We computed density and volume per atom with EAM in LAMMPS for 10 crystals of two elements, and the table gives the results.

<table>
<tr><th>crystal</th><th>structure</th><th>density (g/cm³)</th><th>volume per atom (Å³)</th></tr>
<tr><td>TiAl3</td><td>C2/m</td><td>3.255</td><td>16.43</td></tr>
<tr><td>AlAg</td><td>P-6m2</td><td>6.574</td><td>17.03</td></tr>
<tr><td>AlCu3</td><td>Fm-3m</td><td>6.834</td><td>13.22</td></tr>
<tr><td>FeNi</td><td>Fmmm</td><td>8.430</td><td>11.28</td></tr>
<tr><td>TiMo7</td><td>Im-3m</td><td>9.452</td><td>15.80</td></tr>
<tr><td>Ag5Pt</td><td>P-3m1</td><td>12.397</td><td>16.40</td></tr>
<tr><td>CuW</td><td>CsCl type</td><td>14.645</td><td>14.03</td></tr>
<tr><td>WMo</td><td>C2/m</td><td>14.691</td><td>15.81</td></tr>
<tr><td>W2Mo</td><td>C2/m</td><td>16.169</td><td>15.87</td></tr>
<tr><td>Au5Pt3</td><td>R-3m</td><td>20.129</td><td>16.19</td></tr>
</table>

Looking at the volume per atom, AlAg sits at the top with 17.03 Å³, while FeNi is at the bottom with 11.28 Å³. In this table, the density and the volume per atom show no clear relation to each other. A useful relation: density equals mean atomic mass over volume per atom. If the mass is in u and the volume in Å³, the factor 1.6605 converts the ratio to g/cm³.